For 8 crystals that contain calcium, the mean nearest-neighbour distance, maximum zone-centre phonon frequency without LO shift and minimum optical phonon frequency were calculated with MACE-MPA-0 using MACE 0.3.16, and the results are given below. The column of mean atomic mass is derived from the formula alone and involves no calculation.

| crystal | mean nearest-neighbour distance (Å) | max. phonon at Γ, no LO shift (cm⁻¹) | min. optical phonon at Γ (cm⁻¹) | mean atomic mass (u) |
|---|---|---|---|---|
| CaO2 (I4/mmm) | 1.829 | 827.3 | 96.2 | 24.03 |
| CaCoNiAs2 (I-4m2) | 2.503 | 225.1 | 56.9 | 61.51 |
| Ca2TiSnO6 (Pmm2) | 2.027 | 744.2 | 55.0 | 34.27 |
| CaAuAs (P6_3/mmc) | 2.792 | 181.9 | 33.1 | 103.99 |
| CaHfB4C4 (P4/m) | 1.731 | 1347.3 | -46.9 | 30.99 |
| CaYGaO4 (I4mm) | 2.041 | 705.8 | -51.3 | 37.53 |
| CaAl6 (Pm-3m) | 2.735 | 438.5 | -100.6 | 28.85 |
| NaCa2Sb3O10 (P4/mmm) | 2.090 | 854.0 | -103.3 | 39.28 |

CaAuAs has the largest mean nearest-neighbour distance, 2.792 Å, while CaHfB4C4 has the smallest, 1.731 Å. A larger mean nearest-neighbour distance is, as a rule, accompanied by a lower maximum zone-centre phonon frequency without LO shift. NaCa2Sb3O10 and Ca2TiSnO6 go against this tendency. The mean nearest-neighbour distance of NaCa2Sb3O10 is larger (2.090 Å against 2.027 Å), yet its maximum zone-centre phonon frequency without LO shift is higher: 854.0 cm⁻¹ against 744.2 cm⁻¹. Where the table gives a negative frequency, the mode is imaginary, and the structure in this form is therefore not stable.